## Volume per atom and density of crystals of space group P2/m that contain nitrogen

Calculations with PBEsol, run in VASP, supply the volume per atom and density of the 13 crystals of space group P2/m that contain nitrogen in the table. The mean atomic mass in the table follows from the formula and not from the calculations.

```
crystal,volume per atom (Å³),mean atomic mass (u),density (g/cm³)
V2PNO,14.473,33,3.7
Zr4CN3,12.042,52,7.2
GaInB2N4,11.194,33,4.9
YSc4BN6,11.106,30,4.5
NaLiNb2N4,11.101,34,5.1
ScAl2In3N6,11.043,44,6.6
ZrTi2NbN4,10.225,42,6.8
HfTi2NbN4,10.131,53,8.7
Hf3Ti5N8,10.123,55,9.1
HfTi2N3,10.067,53,8.7
Ti3Nb5N8,10.054,45,7.4
Cr2WMoN4,8.930,55,10.2
HfV7N8,8.885,40,7.6
```

HfV7N8 has the smallest volume per atom of the set and V2PNO the largest, with 8.885 Å³ and 14.473 Å³. The volume per atom and the density mostly move in opposite directions in this table. Compare Zr4CN3 with NaLiNb2N4: the volume per atom of Zr4CN3, 12.042 Å³, exceeds that of NaLiNb2N4, 11.101 Å³, yet the density of Zr4CN3, 7.2 g/cm³, is higher than the 5.1 g/cm³ of NaLiNb2N4. Heavier atoms make Zr4CN3 denser than NaLiNb2N4, despite its larger volume per atom. Its mean atomic mass reaches 52 u, while that of NaLiNb2N4 is 34 u.